Each row is one of 11 point defects in crystals that contain platinum, and the columns give its maximum shift of a host atom and outward shift of the neighbours as calculated with EAM using LAMMPS 22 Jul 2025.

```json
[
  {"crystal": "Co2NiPt", "crystal structure": "Pmmm", "defect": "Ni-on-Co antisite, cell of 32 atoms", "max. shift of a host atom (Å)": 0.01, "mean outward shift of neighbours (Å)": 0.00},
  {"crystal": "CoNiPt", "crystal structure": "I4mm", "defect": "Ni-on-Co antisite, cell of 27 atoms", "max. shift of a host atom (Å)": 0.01, "mean outward shift of neighbours (Å)": 0.00},
  {"crystal": "Pd3Pt", "crystal structure": "Cu3Au type", "defect": "Pt-on-Pd antisite, cell of 32 atoms", "max. shift of a host atom (Å)": 0.02, "mean outward shift of neighbours (Å)": -0.01},
  {"crystal": "Fe6AuPt", "crystal structure": "P4/mmm", "defect": "Fe vacancy (next to 8 Fe and 4 Pt), cell of 31 atoms", "max. shift of a host atom (Å)": 0.05, "mean outward shift of neighbours (Å)": -0.02},
  {"crystal": "Fe6CoPt", "crystal structure": "R-3m", "defect": "Fe vacancy (next to 3 Co, 10 Fe and 1 Pt), cell of 31 atoms", "max. shift of a host atom (Å)": 0.09, "mean outward shift of neighbours (Å)": -0.02},
  {"crystal": "Al6CuPt", "crystal structure": "P4/mmm", "defect": "Cu-on-Al antisite (site 1 of 3), cell of 32 atoms", "max. shift of a host atom (Å)": 0.03, "mean outward shift of neighbours (Å)": -0.03},
  {"crystal": "CoPt", "crystal structure": "P4/mmm", "defect": "Co vacancy, cell of 31 atoms", "max. shift of a host atom (Å)": 0.07, "mean outward shift of neighbours (Å)": -0.03},
  {"crystal": "AuPt", "crystal structure": "R-3m", "defect": "Au vacancy, cell of 31 atoms", "max. shift of a host atom (Å)": 0.06, "mean outward shift of neighbours (Å)": -0.03},
  {"crystal": "Fe2Ni3Pt3", "crystal structure": "Pmm2", "defect": "Fe vacancy (site 1 of 2), cell of 31 atoms", "max. shift of a host atom (Å)": 0.14, "mean outward shift of neighbours (Å)": -0.04},
  {"crystal": "Pd4Pt", "crystal structure": "R-3m", "defect": "Pd vacancy (next to 12 Pd), cell of 34 atoms", "max. shift of a host atom (Å)": 0.05, "mean outward shift of neighbours (Å)": -0.04},
  {"crystal": "PdPt", "crystal structure": "P4/mmm", "defect": "Pd vacancy, −0.75% biaxial strain in the (001) plane, cell of 31 atoms", "max. shift of a host atom (Å)": 0.06, "mean outward shift of neighbours (Å)": -0.06}
]
```

Crystals with a larger outward shift of the neighbours mostly have a smaller maximum shift of a host atom. Not every pair follows this. For the Fe vacancy in Fe6CoPt and the Pd vacancy in Pd4Pt the outward shift of the neighbours is -0.02 Å and -0.04 Å, and the maximum shift of a host atom is 0.09 Å and 0.05 Å, so the Fe vacancy in Fe6CoPt has the larger outward shift of the neighbours but the larger maximum shift of a host atom.